# Calculated values of density and lattice parameter a for crystals of space group P-3m1 that contain copper

The table lists the density and lattice parameter a of 6 crystals of space group P-3m1 that contain copper, calculated with WC in GPAW 26.7.0. The column of mean atomic mass is determined by the formula, not by the calculations.

| crystal | mean atomic mass (u) | density (g/cm³) | a (Å) |
|---|---|---|---|
| Cu3Pt2 | 116 | 12.891 | 4.14 |
| CuAgSb2 | 104 | 8.190 | 4.26 |
| CuAgSn2 | 102 | 8.310 | 4.21 |
| In2CuAg | 100 | 8.260 | 4.19 |
| CuAgGe2 | 79 | 7.656 | 3.88 |
| Al2Cu | 39 | 4.503 | 2.84 |

CuAgSb2 has the largest lattice parameter a in the table, and Al2Cu has the smallest lattice parameter a. Where the mean atomic mass is higher, the lattice parameter a is usually larger too. The trend does not hold for Cu3Pt2 and CuAgSn2. Although the mean atomic mass of Cu3Pt2 is higher (116 u compared with 102 u), its lattice parameter a is smaller, at 4.14 Å against 4.21 Å.